The table below holds 8 films with (11-20) faces. Its columns give the mean nearest-neighbour distance and surface energy. The values come from calculations with PET-OMAD-S in UPET 0.3.1.

```
crystal            crystal structure    film  mean nearest-neighbour distance (Å)  surface energy (J/m²)
IrRu(11-20)                     R-3m   6.8 Å                                 2.57                    3.2
NbSiGeC(11-20)                  P3m1   7.3 Å                                 2.10                    1.1
GaAuAsP(11-20)                   R3m   3.9 Å                                 2.32                    0.6
Al2SbAs(11-20)                  P3m1   8.4 Å                                 2.49                    0.6
GeSn2Te2Se(11-20)               P3m1   6.4 Å                                 2.74                    0.5
Mg2PBr(11-20)                    R3m  16.9 Å                                 2.47                    0.4
Na3LiS4(11-20)                 P-6m2   8.6 Å                                 2.41                    0.4
In4As3N(11-20)                   R3m   4.1 Å                                 2.40                    0.3
```

For these crystals, the mean nearest-neighbour distance and the surface energy appear unrelated. GeSn2Te2Se(11-20) has the largest mean nearest-neighbour distance here, 2.74 Å. NbSiGeC(11-20) has the smallest, 2.10 Å.